The table lists gap between filled and empty levels, outward shift of the neighbours and maximum shift of a host atom for 7 point defects in crystals that contain niobium. All values were calculated with r2SCAN in the unnamed code.

```json
[
  {"crystal": "NbP", "crystal structure": "I4_1md", "defect": "P vacancy, +1% biaxial strain in the (001) plane, cell of 35 atoms", "gap between filled and empty levels (eV)": 0.0, "mean outward shift of neighbours (Å)": 0.0, "max. shift of a host atom (Å)": 0.1},
  {"crystal": "K2TaNbO6", "crystal structure": "P4/mmm", "defect": "O vacancy (next to 2 Ta), cell of 39 atoms", "gap between filled and empty levels (eV)": 0.0, "mean outward shift of neighbours (Å)": 0.1, "max. shift of a host atom (Å)": 0.1},
  {"crystal": "NaLiNb2O6", "crystal structure": "R3", "defect": "O vacancy (4-fold site), cell of 39 atoms", "gap between filled and empty levels (eV)": 0.3, "mean outward shift of neighbours (Å)": 0.0, "max. shift of a host atom (Å)": 0.1},
  {"crystal": "NbAlO4", "crystal structure": "C2/m", "defect": "O vacancy (site 1 of 4), cell of 35 atoms", "gap between filled and empty levels (eV)": 1.5, "mean outward shift of neighbours (Å)": 0.0, "max. shift of a host atom (Å)": 0.1},
  {"crystal": "Ta3NbN4O4", "crystal structure": "Cm", "defect": "N vacancy (next to 2 Ta), cell of 35 atoms", "gap between filled and empty levels (eV)": 0.0, "mean outward shift of neighbours (Å)": 0.0, "max. shift of a host atom (Å)": 0.3},
  {"crystal": "KLi4NbO5", "crystal structure": "P-1", "defect": "O vacancy (site 4 of 5), cell of 43 atoms", "gap between filled and empty levels (eV)": 1.9, "mean outward shift of neighbours (Å)": 0.0, "max. shift of a host atom (Å)": 0.3},
  {"crystal": "K3NbO8", "crystal structure": "I-42m", "defect": "O vacancy (3-fold site), cell of 23 atoms", "gap between filled and empty levels (eV)": 3.2, "mean outward shift of neighbours (Å)": -0.8, "max. shift of a host atom (Å)": 0.8}
]
```

The mean gap between filled and empty levels is 1.7 eV for crystals that contain potassium. There are 3 of them. The remaining crystals average 0.5 eV. A larger gap between filled and empty levels mostly goes with a smaller outward shift of the neighbours. This is a tendency, not a strict rule.